Density of states near the Fermi level, distance to the site's neighbours and change in volume per atom of gold-doped crystals

For 13 gold-doped crystals, the density of states near the Fermi level, distance to the site's neighbours and change in volume per atom were calculated with r2SCAN using VASP. The results are given in the table.

| crystal | crystal structure | defect | DOS within 0.4 eV of the Fermi level (states/eV per atom) | mean distance to neighbours (Å) | change in volume (%) |
|---|---|---|---|---|---|
| Al3Cu2 | P-3m1 | Au-doped, cell of 30 atoms | 0.233 | 2.697 | 1.793 |
| Mg3InAg4 | R-3m | Au-doped, cell of 32 atoms | 0.251 | 3.051 | -0.076 |
| SrCu2As2 | I4/mmm | Au-doped, cell of 25 atoms | 0.326 | 2.628 | 1.792 |
| MoP | WC type | Au-doped, cell of 36 atoms | 0.360 | 2.553 | 1.279 |
| PdPtSi | half-Heusler | Au-doped, cell of 24 atoms | 0.397 | 2.524 | 1.042 |
| LiPd2Ge | Heusler | Au-doped, cell of 32 atoms | 0.420 | 2.640 | 0.955 |
| Y3Pd4 | R-3 | Au-doped, cell of 28 atoms | 0.520 | 2.980 | 0.565 |
| ZrAg | P4/nmm | Au-doped, cell of 32 atoms | 0.520 | 3.129 | -0.059 |
| PdSe2 | Pa-3 | Au-doped, cell of 24 atoms | 0.543 | 2.730 | 1.614 |
| Ta2Si | I4/mcm | Au-doped, cell of 24 atoms | 0.554 | 2.680 | 1.772 |
| AlPtMo6 | Pm-3 | Au-doped, cell of 32 atoms | 0.619 | 2.809 | 0.323 |
| ScAg | CsCl type | Au-doped, cell of 32 atoms | 0.830 | 2.927 | -0.200 |
| PtRu2 | R32 | Au-doped, cell of 24 atoms | 1.137 | 2.769 | 1.278 |

The change in volume per atom ranges from -0.200 % for Au-doped ScAg to 1.793 % for Au-doped Al3Cu2. The change in volume per atom tends to decrease as the distance to the site's neighbours increases: crystals whose distance to the site's neighbours is larger mostly have a smaller change in volume per atom. Compared with Au-doped PdPtSi, Au-doped Al3Cu2 has a larger distance to the site's neighbours (2.697 Å against 2.524 Å) and nevertheless a larger change in volume per atom (1.793 % against 1.042 %). Averaged over the 3 crystals that contain silver, the change in volume per atom is -0.112 %, while the other crystals give a mean of 1.241 %.